Table of crystals that contain calcium with density, longitudinal speed of sound and elastic constant C13

Below are 13 crystals that contain calcium. Their density, longitudinal speed of sound and elastic constant C13 were calculated with PET-OMAD-S. The program was UPET. Note the difference between the columns. The mean atomic mass follows from the formula, not from the calculations.

```
crystal    structure  density (g/cm³)  longitudinal speed of sound (km/s)  mean atomic mass (u)  C13 (GPa)
Ca2Bi         I4/mmm             5.00                                3.57                    96       15.2
CaAlSiH         P3m1             2.39                                6.67                    24       28.4
CaAl2GaAs       P3m1             3.72                                4.81                    48       35.2
CaAl2Se4         I-4             3.84                                3.42                    59       19.6
CsCaIBr2      P4/mmm             3.93                                2.90                    92        6.5
Ca2As         I4/mmm             3.25                                5.06                    52       21.6
Ca2PBr          R-3m             3.04                                4.71                    48       18.7
Ca2CdCuS4     P4/mmm             4.01                                5.36                    48       32.5
Ca2AsBr         R-3m             3.57                                4.04                    59       16.9
CaCd2As2       P-3m1             5.87                                3.99                    83       29.8
CaNi2Ge2      I4/mmm             6.26                                4.79                    61       76.9
CaTiPN           R3m             3.82                                7.34                    33       96.9
CaMg2SbAs      P-3m1             3.75                                4.76                    57       23.6
```

Crystals with a higher longitudinal speed of sound mostly have a higher elastic constant C13 as well. Not every pair follows the trend. For CaAlSiH, the longitudinal speed of sound is 6.67 km/s and the elastic constant C13 is 28.4 GPa. For CaNi2Ge2, they are 4.79 km/s and 76.9 GPa. So CaAlSiH has the higher longitudinal speed of sound but the lower elastic constant C13.

Compare Ca2As with CaCd2As2. The longitudinal speed of sound is 5.06 km/s for Ca2As and 3.99 km/s for CaCd2As2. Ca2As thus has the higher longitudinal speed of sound. Its elastic constant C13 is nevertheless lower, with 21.6 GPa versus 29.8 GPa. This is another exception. Ca2PBr and CaNi2Ge2 have nearly the same longitudinal speed of sound: 4.71 km/s and 4.79 km/s. Their elastic constants C13 differ clearly: 18.7 GPa and 76.9 GPa. The highest elastic constant C13 in the table belongs to CaTiPN, at 96.9 GPa. The lowest belongs to CsCaIBr2, at 6.5 GPa. 3 crystals in the table contain bromine. Their mean elastic constant C13 is 14.0 GPa. The mean for the others is 38.0 GPa.